The following table presents the density and volume per atom of 11 crystals of space group Cmc2_1, as calculated with PBE using VASP. The column for mean atomic mass is derived from the composition of each crystal rather than from the calculations.

| crystal | density (g/cm³) | mean atomic mass (u) | volume per atom (Å³) |
|---|---|---|---|
| Li3H2 | 0.6 | 4.57 | 12.36 |
| Si7N | 2.5 | 26.33 | 17.25 |
| ScB2P3 | 3.0 | 26.58 | 14.94 |
| Cs2S3 | 3.3 | 72.40 | 36.93 |
| ScAl2N3 | 3.3 | 23.49 | 11.74 |
| C | 3.5 | 12.01 | 5.71 |
| Al2GaN3 | 4.2 | 27.62 | 11.00 |
| CaGe2N3 | 4.5 | 37.89 | 13.96 |
| GaIn2As3 | 5.2 | 87.35 | 27.77 |
| TiPbO4 | 6.9 | 53.18 | 12.84 |
| PbS | 7.3 | 119.63 | 27.21 |

- Among the crystals in the table, Cs2S3 has the largest volume per atom, at 36.93 Å³, and C has the smallest volume per atom, at 5.71 Å³.
- In general, the volume per atom tends to be larger where the mean atomic mass is higher.
- TiPbO4 and Si7N do not follow the tendency. The mean atomic mass is 53.18 u for TiPbO4 and 26.33 u for Si7N, so higher for TiPbO4, while the volume per atom of TiPbO4 (12.84 Å³) is smaller than that of Si7N (17.25 Å³).
- In the comparison of Al2GaN3 with Li3H2, the expected relation is again not observed: Al2GaN3 shows the higher mean atomic mass (27.62 u versus 4.57 u), and yet its volume per atom of 11.00 Å³ is smaller than the value of 12.36 Å³ for Li3H2.